In this example, 16 crystals of space group P4/mmm are compared. Their densities of states near the Fermi level were calculated with rSCAN, using GPAW. The structures were not relaxed in these calculations. They had already been relaxed with r2SCAN. The mean atomic mass in the table is not a result of the calculations. It follows directly from the formula.

```
crystal     mean atomic mass (u)  DOS within 0.2 eV of the Fermi level (states/eV per atom)
HfTa2NbMo4                 127.1                                                      0.944
HfTaGe2                    126.2                                                      0.478
Cd3SnTe4                   120.8                                                      0.223
Cd2TeSe                    107.8                                                      0.278
HfTaSi2                    103.9                                                      0.478
HfTaC2                      95.9                                                      0.251
NbMo5                       95.4                                                      0.557
Al3RhIr2                    94.7                                                      0.212
TaCo6W                      89.8                                                      0.841
Al3PtRu2                    79.7                                                      0.403
ZrTaPb2O6                   78.3                                                      0.447
TiTaAl5W                    68.4                                                      0.484
Al3RhRu2                    64.3                                                      0.569
Al3CuRu2                    57.8                                                      0.312
ZrNbCN                      52.5                                                      0.358
Al4CuRu                     45.4                                                      0.316
```

The density of states near the Fermi level ranges from 0.212 states/eV per atom for Al3RhIr2 to 0.944 states/eV per atom for HfTa2NbMo4. The mean atomic mass does not follow the density of states near the Fermi level in any clear way for the crystals listed here.